For 11 crystals that contain yttrium, the band gaps were calculated in the unnamed code at the HSE06+D3(BJ)-ATM level and are listed in the table. The crystal structures were relaxed beforehand with PBEsol. Only the mean atomic mass is not a calculated value. It is derived from the formula.

| crystal | structure | band gap (eV) | mean atomic mass (u) |
|---|---|---|---|
| Y2O3 | Pbcn | 6.00 | 45 |
| LuYO3 | R-3c | 4.92 | 62 |
| YNbO4 | P2_1 | 4.09 | 41 |
| YAl3Ga2N6 | Cm | 3.69 | 33 |
| YAl2Ga3N6 | P3m1 | 3.24 | 36 |
| Y2Al5GaN8 | P4/mmm | 3.11 | 31 |
| Y2InN3 | P-3m1 | 2.33 | 56 |
| Y6AlInN8 | C2/m | 1.66 | 49 |
| YSc4InN6 | Pm | 1.56 | 39 |
| Y3Sc4GaN8 | Pmmm | 1.14 | 39 |
| Y2Sc5GaN8 | P4/mmm | 1.13 | 37 |

No clear trend connects the mean atomic mass with the band gap here. Of all entries, Y2O3 reaches the largest band gap with 6.00 eV, while Y2Sc5GaN8 stays at 1.13 eV, the smallest value listed. Among the 3 crystals that contain oxygen, the band gap averages 5.00 eV. The other crystals average 2.23 eV.